All values of gap between filled and empty levels, defect formation energy and maximum atomic spin moment in this table come from r2SCAN calculations performed with VASP on 7 lithium interstitials in crystals that contain oxygen.

```
crystal    crystal structure                             defect  gap between filled and empty levels (eV)  defect formation energy (eV)  max. spin moment of an atom (μB)
BaTiSi3O9              P-6c2  Li interstitial, cell of 29 atoms                                     0.163                          -0.3                              0.82
CO2                 P4_12_12  Li interstitial, cell of 25 atoms                                     0.026                           1.2                              0.29
La2Ti2O7               Fd-3m  Li interstitial, cell of 45 atoms                                     0.000                           0.3                              0.48
LiLa2FeO6                R-3  Li interstitial, cell of 41 atoms                                     0.000                          -0.2                              2.49
YAlO3                   Imma  Li interstitial, cell of 41 atoms                                     0.160                           4.1                              0.27
Y2O3                    R-3c  Li interstitial, cell of 31 atoms                                     0.805                           2.0                              0.21
BSbO4                    I-4  Li interstitial, cell of 25 atoms                                     0.508                          -2.8                              0.23
```

There is a general tendency for the gap between filled and empty levels to be smaller where the maximum atomic spin moment is larger. Compared with the Li interstitial in CO2, the Li interstitial in BaTiSi3O9 has a larger maximum atomic spin moment (0.82 μB vs. 0.29 μB) and still a larger gap between filled and empty levels (0.163 eV vs. 0.026 eV), contrary to the trend. At the upper end of the range of maximum atomic spin moment lies the Li interstitial in LiLa2FeO6 with 2.49 μB, and at the lower end the Li interstitial in Y2O3 with 0.21 μB. The defects are neutral, and their energies refer to atoms exchanged with the pure elements.